**Crystals that contain nickel: densities of states near the Fermi level**

Calculations with r2SCAN in VASP supply the densities of states near the Fermi level of 8 crystals that contain nickel, which the following table sets side by side. The atomic positions and cell shapes are relaxed beforehand with PBEsol. We take the mean atomic mass straight from each formula rather than from the calculations. Whether every one of these crystals can be made is a question such calculations leave open. Some exist only on paper.

```
crystal,DOS within 0.2 eV of the Fermi level (states/eV per atom),mean atomic mass (u)
Al4NiAg2Ir (Pmm2),0.30,71.82
CoNiRuSi6 (Imm2),0.31,43.02
MnFeNi5Pt (Pmmm),0.46,74.92
NiAgPI (R3m),0.49,81.11
Al6CoNiRu (P3m1),0.49,42.29
ScAlNi2 (Heusler),0.55,47.33
ZrZnNi4 (F-43m),0.58,65.23
CoNi2Cu2 (I4/mmm),0.89,60.68
```

This set of crystals reveals no clear connection between the density of states near the Fermi level and the mean atomic mass. Between Al4NiAg2Ir, at 0.30 states/eV per atom, and CoNi2Cu2, at 0.89 states/eV per atom, lie the densities of states near the Fermi level of all the other crystals.